The following table gathers 6 crystals that contain nitrogen, together with their mean nearest-neighbour distance, elastic constant C12 and density as calculated at the optPBE-vdW level in VASP. Unlike the other columns, the mean atomic mass was not calculated but simply follows from the formula of each crystal.

```
crystal,structure,mean nearest-neighbour distance (Å),mean atomic mass (u),C12 (GPa),density (g/cm³)
VN,rock salt,2.0661,32.47,158,6.11
Zn2GaPN4,I-4,1.8060,35.94,120,5.42
TiN,rock salt,2.1304,30.94,127,5.31
CdGeN2,R-3m,1.8932,53.26,43,5.19
ZnAlSeN,R3m,2.1179,46.34,57,4.76
SiBPN4,R3,1.5025,17.99,107,2.50
```

There is a general tendency in the table for the elastic constant C12 to increase as the density increases. Not every pair follows the trend. Compare CdGeN2 and SiBPN4: the density is 5.19 g/cm³ for CdGeN2 and 2.50 g/cm³ for SiBPN4, while the elastic constant C12 is 43 GPa and 107 GPa, so here the elastic constant C12 is lower for the crystal whose density is higher. As for the elastic constant C12, the two ends of the range are marked by VN with 158 GPa and by CdGeN2 with 43 GPa.